The following table holds 7 crystals that contain copper together with their Fermi velocity and density of states near the Fermi level, all calculated by me with TM in VASP 6.6.1. I did not relax the structures again, as this had been done beforehand with r2SCAN.

| crystal | mean Fermi velocity (×10⁵ m/s) | DOS within 0.2 eV of the Fermi level (states/eV per atom) |
|---|---|---|
| Cu2Ge (antifluorite) | 10.31 | 0.385 |
| ZnGaCuIr (I-4m2) | 7.25 | 0.308 |
| ZnNiCu2 (P4/mmm) | 6.61 | 0.279 |
| InNiCu2 (P4/mmm) | 5.98 | 0.478 |
| TaAlCu2 (P4/mmm) | 5.98 | 0.479 |
| AlNiCu2 (P4/mmm) | 5.54 | 0.465 |
| NiCu2Pt (P4/mmm) | 2.83 | 1.192 |

The Fermi velocity and the density of states near the Fermi level tend to move in opposite directions: where the Fermi velocity is higher, the density of states near the Fermi level is mostly lower. I note an exception in Cu2Ge and ZnNiCu2: Cu2Ge has the higher Fermi velocity (10.31 ×10⁵ m/s, against 6.61 ×10⁵ m/s for ZnNiCu2), while its density of states near the Fermi level of 0.385 states/eV per atom is higher than the 0.279 states/eV per atom of ZnNiCu2. I find the highest density of states near the Fermi level for NiCu2Pt (1.192 states/eV per atom) and the lowest for ZnNiCu2 (0.279 states/eV per atom).